Films that contain indium: calculated minimum direct gap, ionisation energy, electron affinity and surface energy

We report the minimum direct gap, ionisation energy, electron affinity and surface energy of 9 films that contain indium. Each value was calculated with r2SCAN, as implemented in VASP.

```
crystal           crystal structure    film  minimum direct gap (eV)  ionisation energy (eV)  electron affinity (eV)  surface energy (J/m²)
InI(010)                       Cmcm   6.2 Å                     2.58                   5.049                     2.5                  0.096
InSb(110)               zinc blende   9.4 Å                     1.08                   4.787                     3.8                  0.438
InCdSbS(11-20)                  R3m  11.0 Å                     1.17                   5.137                     4.0                  0.320
AlGaInAs3(010)                 Imm2  10.3 Å                     1.40                   5.213                     4.2                  0.706
InB3Sb2P2(11-20)                R3m   7.4 Å                     1.05                   5.116                     4.4                  0.660
InCuSe2(110)                  I-42d   6.1 Å                     1.25                   5.316                     4.4                  0.403
InAgSe2(110)                  I-42d  12.9 Å                     1.16                   5.826                     4.7                  0.345
AlGaIn3P5(11-20)                R3m   6.1 Å                     0.99                   5.603                     4.7                  0.813
Al2InSb3(100)                 I-4m2   6.7 Å                     0.79                   4.982                     4.7                  0.601
```

InI(010) has the largest minimum direct gap in the table, and Al2InSb3(100) has the smallest minimum direct gap. Crystals with a larger minimum direct gap tend to have a smaller electron affinity. InCuSe2(110) departs from this trend. Its minimum direct gap is larger than that of InSb(110) (1.25 eV against 1.08 eV), yet its electron affinity is larger (4.4 eV against 3.8 eV). The mean minimum direct gap is 1.02 eV among the 4 crystals that contain antimony and 1.48 eV among the rest.